Below are the Poisson's ratio, Young's modulus and lattice parameter a of 9 crystals of space group Pmmm that contain aluminium. All values were calculated with PET-OMAD-S in UPET.

```
crystal     Poisson's ratio  Young's modulus (GPa)  a (Å)
YSc2AlN4             0.2193                  330.0   3.13
Sc4AlInN6            0.2307                  326.1   3.13
Ta3Al5               0.2501                  214.1   3.79
TiNbAl12W2           0.2332                  204.0   3.76
Nb3Al5               0.2427                  198.9   3.77
TiTaAl2              0.2733                  174.2   2.80
Al5Ru                0.3023                  137.3   2.97
AlGaCu               0.3202                   94.5   2.88
Al5Cu                0.3448                   81.8   2.79
```

- At the top of the range in lattice parameter a stood Ta3Al5 with 3.79 Å, and at the bottom Al5Cu with 2.79 Å.
- A larger lattice parameter a tended to go with a higher Young's modulus.
- Nb3Al5 and YSc2AlN4 went against this. Nb3Al5 had the larger lattice parameter a, 3.77 Å against 3.13 Å, but its Young's modulus, 198.9 GPa, was lower than the 330.0 GPa of YSc2AlN4.